For 14 crystals of space group Cmmm, the volume per atom, maximum zone-centre phonon frequency without LO shift and density were calculated with SevenNet-l3i5 using SevenNet. The results are collected in the following table. The mean atomic mass is derived from the formula alone and does not come from the calculations.

| crystal | mean atomic mass (u) | volume per atom (Å³) | max. phonon at Γ, no LO shift (cm⁻¹) | density (g/cm³) |
|---|---|---|---|---|
| Hf4CN | 123.33 | 15.9 | 424 | 12.84 |
| TaCrS4 | 60.20 | 18.6 | 398 | 5.38 |
| ZrHf3O8 | 62.89 | 11.0 | 665 | 9.48 |
| Co3PtSi8 | 49.71 | 13.5 | 373 | 6.11 |
| Sc4TeSeO4 | 45.04 | 16.2 | 589 | 4.63 |
| Ti2VWO8 | 38.21 | 11.1 | 724 | 5.72 |
| Zr2VWO8 | 45.44 | 12.4 | 788 | 6.06 |
| MgCuF4 | 27.31 | 11.5 | 475 | 3.94 |
| ZrHf3Se8 | 104.87 | 23.3 | 218 | 7.48 |
| NbRu3O8 | 43.68 | 11.2 | 676 | 6.48 |
| Co3IrSi8 | 49.47 | 13.4 | 380 | 6.12 |
| Hf3SnO8 | 65.18 | 11.0 | 657 | 9.81 |
| ScNbO4 | 33.64 | 12.3 | 769 | 4.54 |
| Ba3EuSi8 | 65.72 | 24.5 | 344 | 4.45 |

In most cases, a crystal with a larger volume per atom has a lower maximum zone-centre phonon frequency without LO shift. Zr2VWO8 and Hf3SnO8 run against this tendency. Zr2VWO8 has the larger volume per atom of the two (12.4 Å³ against 11.0 Å³), yet its maximum zone-centre phonon frequency without LO shift is higher (788 cm⁻¹ against 657 cm⁻¹). Zr2VWO8 shows the highest maximum zone-centre phonon frequency without LO shift, 788 cm⁻¹, whereas ZrHf3Se8 shows the lowest, 218 cm⁻¹.

The calculations say nothing about whether all of these crystals can be made. Some of them have not been made and exist only as proposals.